The table below lists the mean nearest-neighbour distance, shear modulus and minimum optical phonon frequency of 15 crystals that contain iodine, all calculated with PET-OMat-S in UPET 0.3.1.

| crystal | mean nearest-neighbour distance (Å) | shear modulus (GPa) | min. optical phonon at Γ (cm⁻¹) |
|---|---|---|---|
| Ni8PI (P-4) | 2.215 | 20.5 | 29.6 |
| NaScI2N2 (P4/mbm) | 2.307 | 11.6 | 26.4 |
| NiAgPI (R3m) | 2.454 | 8.8 | 21.5 |
| InCuPI (I2_12_12_1) | 2.460 | 16.8 | 49.4 |
| Nb2Se8I (I422) | 2.538 | 5.8 | 31.4 |
| Na2CaIN (P4/mmm) | 2.629 | 24.9 | 62.4 |
| FeBiI (Pmn2_1) | 2.644 | 36.9 | 66.0 |
| SrZrPI (R3m) | 2.836 | 22.2 | 68.8 |
| Hf2Sn2PI (P4mm) | 2.875 | 33.6 | 56.6 |
| Cs2Ag2IBr5 (Fmm2) | 2.875 | 4.0 | 10.9 |
| K2SnI6 (P2_1/c) | 3.074 | 1.9 | 18.5 |
| Cs2MnCoI6 (P-3m1) | 3.090 | 3.1 | 19.0 |
| Na3I2Br (P-6m2) | 3.173 | 6.9 | 27.1 |
| K4SrSe2I2 (P4/mmm) | 3.236 | 2.4 | -60.1 |
| Ba2SbI (P3m1) | 3.476 | 3.7 | 40.4 |

The highest shear modulus in the table belongs to FeBiI, at 36.9 GPa, and the lowest shear modulus to K2SnI6, at 1.9 GPa. Crystals with a higher shear modulus tend to have a higher minimum optical phonon frequency as well. NaScI2N2 and Ba2SbI do not fit the pattern. The shear modulus of NaScI2N2, 11.6 GPa, is higher than that of Ba2SbI, 3.7 GPa, but its minimum optical phonon frequency is lower: 26.4 cm⁻¹ versus 40.4 cm⁻¹. NiAgPI and Nb2Se8I break the pattern as well. At 8.8 GPa, NiAgPI has the higher shear modulus of the two, compared with 5.8 GPa for Nb2Se8I, and its minimum optical phonon frequency is nevertheless lower, at 21.5 cm⁻¹ against 31.4 cm⁻¹. Averaged over the 5 crystals that contain phosphorus, the shear modulus comes to 20.4 GPa. For the others it is 10.1 GPa. Where the table lists a frequency below zero, the frequency is in fact imaginary. The structure in this form is therefore not stable.